## Table of electron affinity, ionisation energy and band gap for films that contain phosphorus

This table covers 13 films that contain phosphorus. For each crystal it gives the electron affinity, ionisation energy and band gap. The values come from calculations with PBE+D3, run in CP2K. The structures used here were not relaxed with the same method. Their relaxation had been done with PBEsol.

| crystal | crystal structure | film | electron affinity (eV) | ionisation energy (eV) | band gap (eV) |
|---|---|---|---|---|---|
| Na3PS4(001) | I-43m | 17.3 Å | 3.5 | 5.8 | 2.4 |
| Al2PN(11-20) | R3m | 10.3 Å | 4.1 | 4.9 | 0.8 |
| Ga2In3As2P3(11-20) | R3m | 4.1 Å | 3.7 | 5.4 | 1.7 |
| Cd2Ge2As3P(110) | – | 8 Å, P at the surface | 4.3 | 5.0 | 0.7 |
| Al2AsP(11-20) | R3m | 17.7 Å | 4.4 | 5.4 | 1.0 |
| BaLiGaP2(100) | I-4m2 | 4.0 Å | 2.6 | 3.6 | 1.0 |
| Al2InP3(11-20) | P3m1 | 4.0 Å | 3.9 | 6.1 | 2.2 |
| AlInAsP(11-20) | P3m1 | 4.1 Å | 3.8 | 5.7 | 1.9 |
| AlB2PN2(100) | Imm2 | 5.1 Å | 4.5 | 5.2 | 0.6 |
| Hg2P3Cl(001) | C2/c | 3.7 Å | 3.4 | 5.3 | 1.9 |
| Al5As4P(11-20) | R3m | 8.0 Å | 4.3 | 5.5 | 1.2 |
| Al2BP3(100) | I-4m2 | 7.2 Å | 5.0 | 5.3 | 0.3 |
| Al5As2P3(100) | Imm2 | 5.9 Å | 5.3 | 5.6 | 0.3 |

In most cases, the crystal with the larger band gap has the smaller electron affinity. Al2InP3(11-20) and BaLiGaP2(100) form an exception. Al2InP3(11-20) has the larger band gap of the two, with 2.2 eV against 1.0 eV. Its electron affinity, however, is larger, with 3.9 eV against 2.6 eV. The mean band gap is 1.9 eV for the 3 crystals that contain indium. It is 1.0 eV for all other crystals.